Using SevenNet and SevenNet-l3i5+D3(BJ), the density and maximum zone-centre phonon frequency without LO shift were calculated for 10 crystals of space group C2/m. The results are tabulated below.

| crystal | density (g/cm³) | max. phonon at Γ, no LO shift (cm⁻¹) |
|---|---|---|
| ScInN2 | 6.5 | 576.70 |
| Sb4Te3Se3 | 6.4 | 192.74 |
| YGaN2 | 6.3 | 622.76 |
| In4GeO8 | 6.2 | 691.04 |
| Y6TaNbO14 | 5.8 | 838.18 |
| LaAlCu2O4 | 5.4 | 706.21 |
| AgBiCl4 | 4.6 | 239.79 |
| ZrSn3S8 | 4.4 | 333.11 |
| Sc4GeO8 | 4.0 | 686.60 |
| SiCl3 | 1.9 | 570.48 |

Of all entries, Y6TaNbO14 shows the highest maximum zone-centre phonon frequency without LO shift (838.18 cm⁻¹). At the other end stands Sb4Te3Se3, with 192.74 cm⁻¹. Comparing the density with the maximum zone-centre phonon frequency without LO shift across the table reveals no consistent pattern. With densities of 6.5 g/cm³ and 6.4 g/cm³, ScInN2 and Sb4Te3Se3 are nearly alike in this respect, but their maximum zone-centre phonon frequencies without LO shift, 576.70 cm⁻¹ and 192.74 cm⁻¹, are clearly apart.